### Films that contain tellurium and their surface energy and band gap

The numbers below are calculated, not measured. They give surface energy and band gap for 7 films that contain tellurium, from PBEsol runs in the unnamed code.

| crystal | crystal structure | film | surface energy (J/m²) | band gap (eV) |
|---|---|---|---|---|
| Mg2Zn3Te5(010) | R3m | 8.7 Å | 0.30 | 2.2 |
| TeO2(101) | P4_12_12 | 4.1 Å | 0.27 | 2.2 |
| MgZn4Te5(11-20) | R3m | 8.7 Å | 0.32 | 1.9 |
| HgZnTe2(11-20) | R3m | 8.9 Å | 0.21 | 1.1 |
| Cd4HgTe5(100) | I-4 | 10.3 Å | 0.48 | 1.0 |
| Pd3PtTe4(10-10) | P-3m1 | 7.2 Å | 0.51 | 0.0 |
| PtTeSe(010) | Cm | 5.9 Å | 0.86 | 0.0 |

There is a rough inverse trend. A higher surface energy mostly comes with a smaller band gap. It doesn't hold for every pair. Mg2Zn3Te5(010) has a surface energy of 0.30 J/m² and HgZnTe2(11-20) one of 0.21 J/m². Still, the band gap of Mg2Zn3Te5(010) (2.2 eV) is larger than that of HgZnTe2(11-20) (1.1 eV).